**Computed work function and density of states near the Fermi level for a set of films with (10-10) faces**

We calculate the work function and density of states near the Fermi level of 9 films with (10-10) faces with r2SCAN, using GPAW 26.7.0, and collect the results in the table below. The structures come from an earlier relaxation with PBEsol, not with the method used here.

| crystal | crystal structure | film | work function (eV) | DOS within 0.2 eV of the Fermi level (states/eV per atom) |
|---|---|---|---|---|
| ScHf5(10-10) | P-62m | 14.3 Å | 3.25 | 0.67 |
| SiC(10-10) | NiAs type | 12.4 Å | 6.11 | 0.32 |
| ZrRuAs(10-10) | P-62m | 5.7 Å | 3.72 | 0.67 |
| RhB(10-10) | NiAs type | 11.6 Å | 4.39 | 0.18 |
| Pd3Te4S2(10-10) | – | 10 Å, S at the surface | 5.55 | 0.37 |
| Hf2TiC3(10-10) | P-3m1 | 11.1 Å | 3.59 | 0.42 |
| Nb2C(10-10) | – | 8 Å, Nb at the surface | 3.26 | 0.74 |
| SrCaMg4(10-10) | P6_3mc | 11.0 Å | 2.98 | 0.81 |
| Ta3W2N5(10-10) | – | 8 Å, W at the surface | 4.55 | 0.71 |

Of all entries, SiC(10-10) shows the largest work function (6.11 eV) and SrCaMg4(10-10) the smallest (2.98 eV). You can see a tendency for the density of states near the Fermi level to be lower where the work function is larger. The tendency breaks for Ta3W2N5(10-10) and Hf2TiC3(10-10). With 4.55 eV against 3.59 eV, the work function of Ta3W2N5(10-10) is larger, yet its density of states near the Fermi level (0.71 states/eV per atom) is higher than that of Hf2TiC3(10-10) (0.42 states/eV per atom).